### Ionisation energy and electron affinity of single layers

The table lists ionisation energy and electron affinity for 12 single layers, all calculated with PBEsol+D3 in GPAW. Geometries: taken from a prior relaxation with PBE+D3(BJ).

```
crystal   ionisation energy (eV)  electron affinity (eV)
CuCl2                      6.336                     6.2
CdCl2                      8.042                     4.0
AlInTe3                    4.834                     4.7
SnO                        5.270                     2.3
AlB3P2N2                   5.347                     3.8
Mg2H2O3                    3.814                     1.0
Mg2BrCl3                   7.864                     2.3
MgZnCl4                    8.056                     3.3
SnPbI4                     5.970                     3.9
Bi2TeSe2                   5.923                     4.8
CdHgBr4                    7.019                     4.8
SiP                        5.783                     4.0
```

The highest ionisation energy in the table is that of MgZnCl4 (8.056 eV), the lowest that of Mg2H2O3 (3.814 eV). Between the electron affinity and the ionisation energy there is no clear connection in this set. The 4 crystals that contain chlorine have a mean ionisation energy of 7.574 eV, the others one of 5.495 eV.